The table lists the surface energy, maximum atomic spin moment and work function of 6 films that contain aluminium, all calculated with PBE in Quantum ESPRESSO.

| crystal | crystal structure | film | surface energy (J/m²) | max. spin moment of an atom (μB) | work function (eV) |
|---|---|---|---|---|---|
| Al4Co(10-11) | R-3m | 7.3 Å | 1.08 | 0.834 | 4.3 |
| MnAlCoCu(110) | P4mm | 4.2 Å | 1.61 | 3.358 | 4.6 |
| Ti3Al2Cu(001) | P2/m | 20.4 Å | 1.75 | 0.617 | 4.4 |
| AlCo(010) | C2/m | 3.9 Å | 1.95 | 1.352 | 4.5 |
| Al2CoCuRu2(100) | Cmmm | 6.2 Å | 2.16 | 1.642 | 4.7 |
| AlFe2Co3(110) | P4/mmm | 6.1 Å | 2.21 | 2.849 | 4.8 |

The work function spans from Al4Co(10-11), at 4.3 eV, to AlFe2Co3(110), at 4.8 eV. Crystals with a larger work function tend to have a higher surface energy as well, though not in every case. The trend fails for MnAlCoCu(110) and Ti3Al2Cu(001). MnAlCoCu(110) leads in work function, 4.6 eV to 4.4 eV, and yet its surface energy of 1.61 J/m² is lower than the 1.75 J/m² of Ti3Al2Cu(001).